In this section we compare 11 crystals that contain oxygen. With G0W0@PBE in ABINIT 10.8.3, we calculate their minimum direct gaps, which the table lists. Before these calculations, we relax the crystal structures with PBEsol. Unlike the other columns, the mean atomic mass is not a calculated result but follows from the formula.

```json
[
  {"crystal": "YNbO4 (P-4m2)", "mean atomic mass (u)": 40.97, "minimum direct gap (eV)": 3.114},
  {"crystal": "CaZrO3 (P4mm)", "mean atomic mass (u)": 35.86, "minimum direct gap (eV)": 5.394},
  {"crystal": "HfTiO4 (Cmmm)", "mean atomic mass (u)": 48.39, "minimum direct gap (eV)": 3.820},
  {"crystal": "KAgH2O2 (Pm)", "mean atomic mass (u)": 30.16, "minimum direct gap (eV)": 2.721},
  {"crystal": "NaNbO3 (Pm)", "mean atomic mass (u)": 32.78, "minimum direct gap (eV)": 4.312},
  {"crystal": "BaSr2O3 (P-3m1)", "mean atomic mass (u)": 60.09, "minimum direct gap (eV)": 4.203},
  {"crystal": "YAlO3 (P3m1)", "mean atomic mass (u)": 32.78, "minimum direct gap (eV)": 4.676},
  {"crystal": "TiSiO4 (F-43m)", "mean atomic mass (u)": 23.32, "minimum direct gap (eV)": 7.036},
  {"crystal": "TiO2 (fluorite)", "mean atomic mass (u)": 26.62, "minimum direct gap (eV)": 2.912},
  {"crystal": "SnSiO4 (P-4m2)", "mean atomic mass (u)": 35.13, "minimum direct gap (eV)": 3.277},
  {"crystal": "HfO2 (P4_2/mnm)", "mean atomic mass (u)": 70.16, "minimum direct gap (eV)": 5.809}
]
```

For this set of crystals, knowing the mean atomic mass tells us little about the minimum direct gap. TiSiO4 has the largest minimum direct gap in the table (7.036 eV), and KAgH2O2 has the smallest minimum direct gap (2.721 eV).